Data set: band gap, ionisation energy and electron affinity of films that contain oxygen

The table below gives calculated band gap, ionisation energy and electron affinity for 13 films that contain oxygen, obtained with HSE06@PBE as implemented in GPAW. All structures were relaxed with LDA in an earlier step, and were not relaxed again for these calculations.

```
crystal        crystal structure                    film  band gap (eV)  ionisation energy (eV)  electron affinity (eV)
GeO2(101)                 rutile                   4.8 Å            5.3                    9.54                   4.213
SiO2(110)                 rutile                  11.8 Å            6.0                    9.30                   3.282
NbBO4(110)              I4_1/amd                   8.7 Å            4.9                    9.08                   4.221
AlGaO3(11-20)                R3c                   7.3 Å            4.1                    8.34                   4.240
SnO2(100)               I4_1/amd                   6.0 Å            3.0                    7.90                   4.950
SiGeN2O(100)                P2_1                   4.8 Å            4.4                    7.82                   3.465
Al2O3(0001)                 R-3c                  12.9 Å            6.4                    7.71                   1.260
Si2N2O(110)               Cmc2_1                  18.7 Å            5.3                    7.67                   2.369
MgSiO3(10-11)                R-3                  15.6 Å            5.2                    6.89                   1.740
MgO(110)                       –  8 Å, Mg at the surface            4.5                    6.78                   2.290
HfO2(100)               P4_2/nmc                   8.8 Å            4.9                    6.22                   1.318
Ba2SnO4(001)              I4/mmm                   6.6 Å            3.8                    4.88                   1.047
SrO(110)               rock salt                   3.6 Å            3.2                    4.38                   1.194
```

Of the crystals listed, SrO(110) has the lowest ionisation energy (4.38 eV) and GeO2(101) the highest (9.54 eV). Crystals with a higher ionisation energy generally also have a larger electron affinity, although the pattern is not without exceptions. One counter-example is GeO2(101), whose ionisation energy of 9.54 eV is higher than the 7.90 eV of SnO2(100). Even so, its electron affinity is smaller, at 4.213 eV compared with 4.950 eV. SiGeN2O(100) (7.82 eV) and Al2O3(0001) (7.71 eV) are almost matched in ionisation energy, yet their electron affinity differs noticeably, at 3.465 eV and 1.260 eV respectively.